This data set lists the gap between filled and empty levels, change in volume per atom and distance to the site's neighbours of 13 point defects in crystals that contain lanthanum. All values were calculated with r2SCAN in VASP.

```
crystal     crystal structure                      defect  gap between filled and empty levels (eV)  change in volume (%)  mean distance to neighbours (Å)
LaYP2O8                 I-4m2                      25% Ge                                       0.0                   3.2                             1.75
LaNbO4                 I4_1/a  Sr-doped, cell of 24 atoms                                       0.0                   0.7                             2.57
CaLa2RuO6                 R-3  Ga-doped, cell of 40 atoms                                       0.0                  -0.2                             2.01
CaLaAlO4                 I4mm  Zn-doped, cell of 35 atoms                                       0.0                   1.6                             1.95
LaCuSO                 P4/nmm  As-doped, cell of 32 atoms                                       0.0                   1.2                             2.41
LaCuSeO                P4/nmm                      25% Sr                                       0.0                   3.0                             2.46
BaLaAlS4               P2_1/m  Sn-doped, cell of 28 atoms                                       0.4                   2.6                             2.49
La2YAlO6                  R-3                     16.7% N                                       0.8                   2.0                             2.03
LaVO4                I4_1/amd                     12.5% N                                       0.9                   1.7                             1.79
LaBr3                  P6_3/m   S-doped, cell of 24 atoms                                       1.1                  -0.5                             3.00
LaY2AlO6                   R3                     16.7% N                                       1.4                   1.7                             2.26
LaScSi2O7                  C2                     14.3% N                                       1.6                   2.8                             1.71
Cs2NaLaCl6              Fm-3m  Br-doped, cell of 30 atoms                                       5.2                   1.0                             2.88
```

The mean gap between filled and empty levels is 0.5 eV for the 10 crystals that contain oxygen and 2.2 eV for those that do not. The distance to the site's neighbours of a crystal here gives little indication of its gap between filled and empty levels.